The values below are calculated with r2SCAN in GPAW 26.7.0 and cover the minimum direct gap and electron affinity of 12 films with (11-20) faces. All crystal structures are relaxed beforehand with PBEsol.

```json
[
  {"crystal": "GaSb(11-20)", "crystal structure": "wurtzite", "film": "8.6 Å", "minimum direct gap (eV)": 1.542, "electron affinity (eV)": 3.846},
  {"crystal": "GaInP2(11-20)", "crystal structure": "P3m1", "film": "4.0 Å", "minimum direct gap (eV)": 2.227, "electron affinity (eV)": 3.741},
  {"crystal": "Si2Ge5C(11-20)", "crystal structure": "P3m1", "film": "7.5 Å", "minimum direct gap (eV)": 0.765, "electron affinity (eV)": 4.534},
  {"crystal": "GaAs(11-20)", "crystal structure": "wurtzite", "film": "4.0 Å", "minimum direct gap (eV)": 2.051, "electron affinity (eV)": 3.705},
  {"crystal": "AlGaInP3(11-20)", "crystal structure": "P3m1", "film": "5.9 Å", "minimum direct gap (eV)": 0.925, "electron affinity (eV)": 4.901},
  {"crystal": "Al3As2P(11-20)", "crystal structure": "P3m1", "film": "9.9 Å", "minimum direct gap (eV)": 1.322, "electron affinity (eV)": 4.591},
  {"crystal": "LiInS2(11-20)", "crystal structure": "–", "film": "8 Å, S at the surface", "minimum direct gap (eV)": 3.018, "electron affinity (eV)": 3.718},
  {"crystal": "Al2AsP(11-20)", "crystal structure": "R3m", "film": "9.9 Å", "minimum direct gap (eV)": 1.540, "electron affinity (eV)": 4.615},
  {"crystal": "Cd2TeS(11-20)", "crystal structure": "P3m1", "film": "4.3 Å", "minimum direct gap (eV)": 2.712, "electron affinity (eV)": 3.275},
  {"crystal": "CdHgTeSe(11-20)", "crystal structure": "P3m1", "film": "4.5 Å", "minimum direct gap (eV)": 2.099, "electron affinity (eV)": 3.599},
  {"crystal": "SiC2(11-20)", "crystal structure": "P-3m1", "film": "4.4 Å", "minimum direct gap (eV)": 0.299, "electron affinity (eV)": 4.577},
  {"crystal": "CdSnTeSe(11-20)", "crystal structure": "R3m", "film": "8.5 Å", "minimum direct gap (eV)": 1.190, "electron affinity (eV)": 3.811}
]
```

- In most cases, the crystal with the larger electron affinity has the smaller minimum direct gap.
- Compared with Si2Ge5C(11-20), Al2AsP(11-20) has a larger electron affinity (4.615 eV against 4.534 eV) but a larger minimum direct gap (1.540 eV against 0.765 eV), contrary to the trend.
- Of all crystals listed, AlGaInP3(11-20) shows the largest electron affinity, at 4.901 eV, while Cd2TeS(11-20) shows the smallest, at 3.275 eV.